Calculated Young's modulus and lattice parameter a of crystals of space group Fm-3m that contain fluorine

The 12 crystals of space group Fm-3m that contain fluorine below are listed with their Young's modulus and lattice parameter a, computed by SevenNet-l3i5 in SevenNet.

```
crystal	Young's modulus (GPa)	a (Å)
Rb2CrAgF6	32	8.8193
Rb2KCrF6	35	9.0021
Na6Te2ClO8F	36	10.8633
Cs2CaHgF6	45	9.2753
Na6Se2ClO8F	51	10.4975
Rb2NaCrF6	55	8.5771
RbKCd2F6	61	8.9713
RbKCa2F6	67	9.0014
HfZnF6	80	8.1097
KNaZn2F6	85	8.1859
K2MgZnF6	95	8.1836
RbKMg2F6	103	8.1847
```

Extremes of Young's modulus: maximum 103 GPa (RbKMg2F6), minimum 32 GPa (Rb2CrAgF6). A higher Young's modulus mostly goes with a smaller lattice parameter a in these crystals. The trend does not hold for Na6Se2ClO8F relative to Rb2CrAgF6: Young's modulus 51 GPa against 32 GPa, lattice parameter a 10.4975 Å against 8.8193 Å. The crystal with the higher Young's modulus thus has the larger lattice parameter a.